Crystals that contain oxygen: calculated net spin moments per atom

Using Quantum ESPRESSO at the LDA level, we calculated the net spin moments per atom of 8 crystals that contain oxygen. The results are tabulated below. Structural relaxation was carried out separately, using PBEsol, before the properties were calculated. Note on the mean atomic mass: it follows from the composition and is not an output of the calculations.

```
crystal,structure,net moment per atom (μB),mean atomic mass (u)
Hf2TiTaO8,Pmm2,0.055,59.48
HfTiNb2O8,Cmm2,0.000,45.01
TaV3O8,Amm2,0.325,38.48
CrNiO4,Cmcm,0.303,29.11
Ca2TiMnO6,P4/mmm,0.300,27.90
VO2,C2/m,0.327,27.65
Ti3VO8,C2/m,0.083,26.88
Na2FeO3,Cmc2_1,0.000,24.97
```

The 4 crystals that contain titanium have a mean net spin moment per atom of 0.110 μB, compared with 0.239 μB for the rest. Within this set, knowing the net spin moment per atom of a crystal says little about its mean atomic mass.